For 6 crystals that contain barium, the table reports the elastic constant C11, volume per atom and band gap as calculated with optB88-vdW in SIESTA.

```
crystal           structure  C11 (GPa)  volume per atom (Å³)  band gap (eV)
Ba2ZrPbO6             Fm-3m        256                  15.7            1.7
BaSrF4                 R-3m        116                  17.9            6.6
BaTaO3     cubic perovskite        356                  13.9            0.0
BaLiAs                P-6m2         75                  27.3            0.8
Ba2TiPbO6             Fm-3m        244                  14.7            1.0
BaAgAs                P-6m2        112                  28.1            0.0
```

The table places BaTaO3 at the top in elastic constant C11 with 356 GPa and BaLiAs at the bottom with 75 GPa. A higher elastic constant C11 generally goes along with a smaller volume per atom in this table, although the trend is not strict. Compared with Ba2TiPbO6, Ba2ZrPbO6 has a higher elastic constant C11 (256 GPa against 244 GPa) and still a volume per atom that is larger (15.7 Å³ against 14.7 Å³).